**Calculated values of Young's modulus and minimum optical phonon frequency for crystals of three elements**

The table lists the Young's modulus and minimum optical phonon frequency of 6 crystals of three elements, which we calculate with SevenNet-0+D3(BJ) in SevenNet. Unlike the other columns, the mean atomic mass follows directly from the formula.

```
crystal   structure  mean atomic mass (u)  Young's modulus (GPa)  min. optical phonon at Γ (cm⁻¹)
YScN2        P4/mmm                 40.47                 261.17                           190.23
Sc3InO6          Pc                 34.57                 197.49                           102.54
Sc3Al2N5       C2/m                 25.89                 331.46                            82.89
K2PdF6        Fm-3m                 33.18                  27.21                            24.15
RbBF4          Cmcm                 28.71                  11.48                            15.48
In2TeSe       P-3m1                109.05                  19.80                            11.77
```

Of all entries, Sc3Al2N5 shows the highest Young's modulus (331.46 GPa) and RbBF4 the lowest Young's modulus (11.48 GPa). The minimum optical phonon frequency tends to rise with the Young's modulus: where the Young's modulus is higher, the minimum optical phonon frequency is mostly higher too. The tendency does not hold for Sc3Al2N5 and YScN2. Although Sc3Al2N5 has the higher Young's modulus of the two, 331.46 GPa against 261.17 GPa, its minimum optical phonon frequency of 82.89 cm⁻¹ is lower than the 190.23 cm⁻¹ of YScN2. Among the crystals that contain scandium, 3 in all, the mean Young's modulus is 263.37 GPa. For the rest it is 19.50 GPa.